## Crystals that contain lithium: net spin moments per atom

The table below lists net spin moments per atom for 11 crystals that contain lithium, calculated with PBE+U in VASP. The mean atomic mass is not a calculated result. It follows directly from the formula.

| crystal | structure | mean atomic mass (u) | net moment per atom (μB) |
|---|---|---|---|
| Li2CoF5 | C2/c | 21.0 | 0.00 |
| Li2Cr3SbO8 | R-3m | 30.0 | 0.00 |
| Rb3LiV2O7 | C222_1 | 36.7 | 0.00 |
| Li3EuAl8 | Cmmm | 32.4 | 0.00 |
| Li4Ti3Cr2O12 | P-1 | 22.3 | 0.19 |
| LiNiRhF6 | P4_2nm | 31.4 | 0.22 |
| LiCrAs2O7 | C2 | 29.2 | 0.27 |
| LiLuCr3O8 | P3m1 | 35.8 | 0.46 |
| Li2Cr3CoO8 | P-1 | 25.5 | 0.50 |
| Li2Mn2CrO7 | P-1 | 24.0 | 0.67 |
| Li2Mn3FeO8 | R-3m | 25.9 | 1.07 |

In this table I see no clear relation between mean atomic mass and net spin moment per atom. Among the 8 crystals that contain oxygen, the mean net spin moment per atom is 0.40 μB, compared with 0.07 μB for the remaining ones.